The table lists the longitudinal speed of sound and elastic constant C44 of 7 crystals that contain indium, calculated with PBE+D3 in SIESTA 5.4.2. No calculation is involved in the mean atomic mass, which follows from the composition given by the formula.

```
crystal,mean atomic mass (u),longitudinal speed of sound (km/s),C44 (GPa)
LiInTe2 (I-42d),94,3.240,18.56
InSb (zinc blende),118,3.481,25.63
AlIn2Sb3 (I-4m2),104,3.862,29.44
InAs (zinc blende),95,3.944,33.46
InP (zinc blende),73,4.692,41.05
AlInAs2 (P-4m2),73,4.773,42.43
AlIn2N3 (I-4m2),50,6.181,86.86
```

The ranking by elastic constant C44 reproduces the ranking by longitudinal speed of sound in full. Of the crystals in the table, 3 contain aluminium. Their mean elastic constant C44 is 52.91 GPa, against 29.67 GPa for the remaining crystals.